# Table of lattice parameter a, basal-plane Drude plasma energy and electron–phonon coupling constant for crystals of space group P-62m

This table collects calculated lattice parameter a, basal-plane Drude plasma energy and electron–phonon coupling constant for 6 crystals of space group P-62m. The method throughout is PBEsol, and the program is the unnamed code.

| crystal | a (Å) | basal-plane Drude plasma energy (eV) | electron–phonon coupling λ |
|---|---|---|---|
| AlCu5 | 4.42 | 7.48 | 0.19 |
| AlRu5 | 4.65 | 4.36 | 0.85 |
| AlAu5 | 4.99 | 6.83 | 0.45 |
| TaN | 5.18 | 3.26 | 0.11 |
| NbN | 5.19 | 3.15 | 0.16 |
| ScHf5 | 5.49 | 3.54 | 0.37 |

The basal-plane Drude plasma energy ranges from 3.15 eV for NbN to 7.48 eV for AlCu5. As a rule, crystals with a higher basal-plane Drude plasma energy have a smaller lattice parameter a, though the tendency is not strict. Compare AlAu5 with AlRu5: the basal-plane Drude plasma energy of AlAu5 is higher (6.83 eV against 4.36 eV), while its lattice parameter a is larger (4.99 Å against 4.65 Å). This runs against the tendency.